**Crystals of space group I4/m that contain gold: lattice parameter a and density**

Calculations with PBEsol in VASP supplied the lattice parameter a and density shown for the 6 crystals of space group I4/m that contain gold in this table. The mean atomic mass needs no calculation of this kind, since it is fixed by the formula of each crystal.

```
crystal   mean atomic mass (u)   a (Å)  density (g/cm³)
ScAu4                   166.57  6.5293            16.07
LuAu4                   192.57  9.3814            17.75
Au4TeSe5                131.03  8.6363            10.52
Au4Mo                   176.77  6.3712            17.72
MnAu4                   168.56  6.4286            17.11
VAu4                    167.76  6.3988            17.11
```

Within this table there is no discernible connection between the lattice parameter a and the density. The largest lattice parameter a in the set belongs to LuAu4 (9.3814 Å), and the smallest belongs to Au4Mo (6.3712 Å).